Listed here are 7 films that contain selenium together with their ionisation energy and minimum direct gap. The values were computed with PBEsol+D3 in GPAW 26.7.0. Structural relaxation had been carried out earlier with PBEsol, not with the method of these calculations.

| crystal | crystal structure | film | ionisation energy (eV) | minimum direct gap (eV) |
|---|---|---|---|---|
| Bi2TeSe(11-20) | R-3m | 4.7 Å | 4.232 | 0.2 |
| Cu4SeO(110) | P-43m | 13.2 Å | 4.958 | 0.5 |
| Cd2HgTe2Se(11-20) | P3m1 | 9.0 Å | 5.262 | 1.1 |
| In2SeS(100) | Pmn2_1 | 4.0 Å | 5.308 | 1.4 |
| Bi2SeO2(101) | I4/mmm | 11.1 Å | 4.423 | 1.4 |
| MgCd3Se2S2(010) | Cm | 8.4 Å | 6.085 | 1.9 |
| MgSe(110) | zinc blende | 8.4 Å | 6.385 | 2.7 |

In general, the ionisation energy is higher where the minimum direct gap is larger. An exception is found in Bi2SeO2(101) and Cd2HgTe2Se(11-20): the minimum direct gap of Bi2SeO2(101) is larger (1.4 eV against 1.1 eV), but its ionisation energy of 4.423 eV is lower than the 5.262 eV of Cd2HgTe2Se(11-20). The ionisation energy ranges from 4.232 eV for Bi2TeSe(11-20) to 6.385 eV for MgSe(110).